### Density, lattice parameter a and band gap in a set of crystals with the cubic perovskite structure that contain oxygen

Here we look at 11 crystals with the cubic perovskite structure that contain oxygen. Their density, lattice parameter a and band gap were calculated with vdW-DF-C09, using SIESTA, and are given in the table. We did not need any calculation for the mean atomic mass, because it comes straight from the formula.

```json
[
  {"crystal": "HfPbO3", "density (g/cm³)": 10.25, "a (Å)": 4.1270, "mean atomic mass (u)": 87, "band gap (eV)": 2.358},
  {"crystal": "PbTiO3", "density (g/cm³)": 8.25, "a (Å)": 3.9366, "mean atomic mass (u)": 61, "band gap (eV)": 1.641},
  {"crystal": "PbZrO3", "density (g/cm³)": 8.02, "a (Å)": 4.1551, "mean atomic mass (u)": 69, "band gap (eV)": 2.278},
  {"crystal": "SrHfO3", "density (g/cm³)": 7.54, "a (Å)": 4.1105, "mean atomic mass (u)": 63, "band gap (eV)": 3.667},
  {"crystal": "BaSnO3", "density (g/cm³)": 7.06, "a (Å)": 4.1516, "mean atomic mass (u)": 61, "band gap (eV)": 0.324},
  {"crystal": "AgNbO3", "density (g/cm³)": 6.64, "a (Å)": 3.9632, "mean atomic mass (u)": 50, "band gap (eV)": 1.296},
  {"crystal": "YGaO3", "density (g/cm³)": 6.20, "a (Å)": 3.8108, "mean atomic mass (u)": 41, "band gap (eV)": 2.731},
  {"crystal": "SrSnO3", "density (g/cm³)": 6.15, "a (Å)": 4.0956, "mean atomic mass (u)": 51, "band gap (eV)": 0.758},
  {"crystal": "SrCoO3", "density (g/cm³)": 5.97, "a (Å)": 3.7829, "mean atomic mass (u)": 39, "band gap (eV)": 0.000},
  {"crystal": "SrZrO3", "density (g/cm³)": 5.31, "a (Å)": 4.1393, "mean atomic mass (u)": 45, "band gap (eV)": 3.229},
  {"crystal": "SrTiO3", "density (g/cm³)": 5.13, "a (Å)": 3.9012, "mean atomic mass (u)": 37, "band gap (eV)": 1.838}
]
```

Most of the time, the crystals whose lattice parameter a is larger are also the ones whose mean atomic mass is higher. This does not hold for SrZrO3 and PbTiO3, though: the lattice parameter a of SrZrO3 is larger (4.1393 Å compared with 3.9366 Å), yet its mean atomic mass is lower than that of PbTiO3 (45 u compared with 61 u). In SrTiO3 3.9012 Å, SrZrO3 4.1393 Å, SrHfO3 4.1105 Å, only one element is replaced, each time by the one below it in the same group, yet the lattice parameter a shows no steady trend. The lattice parameter a ranges from 3.7829 Å for SrCoO3 up to 4.1551 Å for PbZrO3.